## Calculated mean nearest-neighbour distance, shear modulus and bulk modulus for crystals that contain manganese

This table holds calculated mean nearest-neighbour distance, shear modulus and bulk modulus for 12 crystals that contain manganese. The method is PET-OMat-S, and the program is UPET. The mean atomic mass is not a calculated result. It follows from the formula.

```
crystal       structure  mean nearest-neighbour distance (Å)  shear modulus (GPa)  bulk modulus (GPa)  mean atomic mass (u)
SrMnPb2          I4/mmm                                3.087                 12.9               27.28                139.24
Mn2TeSe           P-6m2                                2.740                 20.9               30.81                 79.11
Mn6GaBi           P-6m2                                2.546                 23.1               70.90                 76.04
Mn2CdNi          P4/mmm                                2.617                 43.2               95.46                 70.24
MnZnAlCu           P4mm                                2.595                 56.6              116.61                 52.71
Mn2Ni3Cu3          P4mm                                2.519                 65.6              145.73                 59.57
Mn2FeNi4Pt         Pmm2                                2.527                 74.9              131.74                 74.45
MnNiP2            P-3m1                                2.322                 75.5              147.98                 43.89
MnFe2              Fmmm                                2.438                 78.8              168.40                 55.54
MnCrGeP            P3m1                                2.337                 81.0              113.51                 52.63
LaMn2Ir2As12       C2/m                                2.435                 95.3              119.14                 90.13
MnFe2NiB2          Fmm2                                2.151                121.2              223.69                 41.16
```

Crystals with a larger mean nearest-neighbour distance mostly have a lower bulk modulus. MnCrGeP and Mn2Ni3Cu3 are one counterexample. The mean nearest-neighbour distance of Mn2Ni3Cu3 (2.519 Å) is larger than that of MnCrGeP (2.337 Å), but the bulk modulus of Mn2Ni3Cu3 (145.73 GPa) is higher than that of MnCrGeP (113.51 GPa). Of the crystals here, 3 contain iron. The bulk modulus averages 174.61 GPa among them and 96.38 GPa among the rest.